**Data for crystals that contain sulfur: elastic constant C33 and maximum zone-centre phonon frequency without LO shift**

For each of 13 crystals that contain sulfur, the table gives the elastic constant C33 and maximum zone-centre phonon frequency without LO shift as calculated with PBE+D3(BJ) in the unnamed plane-wave code.

| crystal | C33 (GPa) | max. phonon at Γ, no LO shift (cm⁻¹) |
|---|---|---|
| YBiS2O (P4/nmm) | 94.1 | 515 |
| NbWTeS3 (P3m1) | 72.9 | 419 |
| TaWS4 (P-3m1) | 69.4 | 420 |
| ReTeS (P-6m2) | 68.9 | 365 |
| TaMoSe2S2 (P-6m2) | 64.2 | 390 |
| TaS2 (CdI2 type) | 59.6 | 376 |
| ZrWS4 (P-3m1) | 56.5 | 410 |
| ZrMoS4 (P-6m2) | 55.9 | 425 |
| ZrSeS (P3m1) | 46.9 | 309 |
| Bi3Te2S (P-3m1) | 45.6 | 208 |
| TiSnSeS3 (P3m1) | 38.1 | 364 |
| In2SeS (P-3m1) | 37.4 | 273 |
| PtPbS4 (P-3m1) | 34.1 | 309 |

The elastic constant C33 is highest for YBiS2O and lowest for PtPbS4, at 94.1 GPa and 34.1 GPa respectively. Crystals with a higher elastic constant C33 tend to have a higher maximum zone-centre phonon frequency without LO shift. The trend does not hold for ReTeS relative to ZrMoS4: elastic constant C33 68.9 GPa against 55.9 GPa, maximum zone-centre phonon frequency without LO shift 365 cm⁻¹ against 425 cm⁻¹. The crystal with the higher elastic constant C33 thus has the lower maximum zone-centre phonon frequency without LO shift. Comparison of Bi3Te2S with PtPbS4 gives a further exception. For elastic constant C33, Bi3Te2S gives 45.6 GPa and PtPbS4 gives 34.1 GPa, so Bi3Te2S has the higher elastic constant C33. For maximum zone-centre phonon frequency without LO shift, Bi3Te2S gives 208 cm⁻¹ and PtPbS4 gives 309 cm⁻¹, so the maximum zone-centre phonon frequency without LO shift of Bi3Te2S is lower. For the 4 members that contain selenium, the mean elastic constant C33 is 46.6 GPa. For all other members it is 61.9 GPa.